**Substitution energy and distance to the site's neighbours across point defects in crystals that contain iridium, computed values**

Each of the 6 point defects in crystals that contain iridium in the table was calculated with PBEsol in GPAW, and the columns give the substitution energy and distance to the site's neighbours that came out.

| crystal | crystal structure | defect | substitution energy (eV) | mean distance to neighbours (Å) |
|---|---|---|---|---|
| LiBeCuIr | F-43m | Zn-doped, cell of 32 atoms | -0.3 | 2.444 |
| Al4CuIr | I422 | Ru-doped, cell of 24 atoms | 0.6 | 2.549 |
| GaIr | CsCl type | Al-doped, cell of 32 atoms | -0.9 | 2.608 |
| NiPtIr2Si4 | Pm | Au-doped, cell of 32 atoms | 1.7 | 2.636 |
| BaIr2P2 | I4/mmm | Se-doped, cell of 25 atoms | 0.9 | 2.748 |
| ScIr2 | cubic Laves | Mg-doped, cell of 24 atoms | 1.6 | 3.067 |

The largest distance to the site's neighbours belongs to Mg-doped ScIr2 (3.067 Å), the smallest distance to the site's neighbours to Zn-doped LiBeCuIr (2.444 Å). Most crystals with a higher substitution energy also show a larger distance to the site's neighbours, but this holds as a tendency rather than a rule. The tendency does not hold for Zn-doped LiBeCuIr and Al-doped GaIr. The substitution energy of Zn-doped LiBeCuIr is higher, -0.3 eV compared with -0.9 eV, but its distance to the site's neighbours, 2.444 Å, is smaller than that of Al-doped GaIr, 2.608 Å.

Each defect is neutral, and its energy is counted for atoms exchanged with the pure elements.